Computed values for films that contain arsenic: ionisation energy and surface energy

Using VASP 6.6.1 with PBEsol, the ionisation energy and surface energy were calculated for 7 films that contain arsenic, and the results are gathered in the table.

```
crystal             crystal structure    film  ionisation energy (eV)  surface energy (J/m²)
GaInAs2(010)                       Cm   8.3 Å                     4.9                  0.573
Ga3AlAs4(11-20)                   R3m  10.0 Å                     5.0                  0.729
Al4GaSb2As3(11-20)                R3m   6.2 Å                     5.1                  0.688
Ga5As3P2(100)                    Imm2   7.9 Å                     5.1                  0.757
GaAlAs2(010)                   Pmc2_1   6.9 Å                     5.2                  0.699
B3SbAs2(11-20)                   P3m1   3.5 Å                     5.2                  1.079
Ga5AsP4(010)                       Cm   7.8 Å                     5.3                  0.818
```

The highest surface energy in the table belongs to B3SbAs2(11-20) (1.079 J/m²), and the lowest to GaInAs2(010) (0.573 J/m²). There is a general trend for the ionisation energy to be higher where the surface energy is higher. Still, there are departures from the trend, such as Ga5As3P2(100) and GaAlAs2(010). Here Ga5As3P2(100) has the higher surface energy, at 0.757 J/m² against 0.699 J/m², while its ionisation energy is lower, at 5.1 eV against 5.2 eV.